We collect here the mean nearest-neighbour distance, minimum optical phonon frequency and maximum zone-centre phonon frequency without LO shift of 10 crystals that contain selenium. Each value was computed with PET-MAD-S 1.6+D3(BJ) using UPET.

| crystal | mean nearest-neighbour distance (Å) | min. optical phonon at Γ (cm⁻¹) | max. phonon at Γ, no LO shift (cm⁻¹) |
|---|---|---|---|
| In2Ag2Te3Se (C2) | 2.68 | 24 | 193.77 |
| BiSb3Te3Se3 (R3m) | 2.94 | 18 | 194.22 |
| SbAsTeSe2 (P2/m) | 2.76 | −79 | 217.25 |
| Sr2SeCl2 (Ibam) | 2.90 | −54 | 218.21 |
| GaSe (P6_3/mmc) | 2.45 | 19 | 303.75 |
| Mo2Te3Se (P3m1) | 2.66 | 26 | 313.32 |
| Ga8Te2Se5S (P3m1) | 2.46 | 13 | 316.38 |
| MgZn6Se7 (R3m) | 2.45 | 27 | 341.97 |
| Sn4SeS7 (P3m1) | 2.58 | 19 | 368.34 |
| WSeS (P-3m1) | 2.45 | 17 | 417.25 |

The data show a tendency for the mean nearest-neighbour distance and the maximum zone-centre phonon frequency without LO shift to move in opposite directions. A crystal with a larger mean nearest-neighbour distance mostly has a lower maximum zone-centre phonon frequency without LO shift. One exception concerns Sn4SeS7 and GaSe. Of the two, Sn4SeS7 has the larger mean nearest-neighbour distance, at 2.58 Å compared with 2.45 Å. Its maximum zone-centre phonon frequency without LO shift of 368.34 cm⁻¹ is nevertheless higher than the 303.75 cm⁻¹ found for GaSe. With 2.46 Å and 2.45 Å, the mean nearest-neighbour distances of Ga8Te2Se5S and WSeS are close. Their maximum zone-centre phonon frequencies without LO shift of 316.38 cm⁻¹ and 417.25 cm⁻¹ are not.

Negative entries in the phonon table stand for imaginary frequencies. An imaginary frequency means that the structure is unstable in the form given.